### Results for crystals that contain indium: effective hole mass, minimum direct gap and mean nearest-neighbour distance

The following table gives calculated values of the effective hole mass, minimum direct gap and mean nearest-neighbour distance for 7 crystals that contain indium. All calculations were carried out with SCAN in VASP 6.6.1.

```
crystal   structure  hole mass (mₑ)  minimum direct gap (eV)  mean nearest-neighbour distance (Å)
Ga4InP5         R3m           0.274                      1.5                                2.370
Al4InP5         R3m           0.386                      2.5                                2.377
Al2InP3       I-4m2           0.317                      2.1                                2.400
AlInP2         P3m1           0.329                      2.0                                2.410
AlInAs2       P-4m2           0.155                      1.1                                2.510
Al3InSb4      P-4m2           0.155                      1.2                                2.693
InAlSb2        P3m1           0.101                      0.6                                2.713
```

Where the mean nearest-neighbour distance was larger, the minimum direct gap was mostly smaller. An exception was found in Al2InP3 and Ga4InP5. Although the mean nearest-neighbour distance was larger for Al2InP3 (2.400 Å) than for Ga4InP5 (2.370 Å), the minimum direct gap of Al2InP3 was larger: 2.1 eV against 1.5 eV.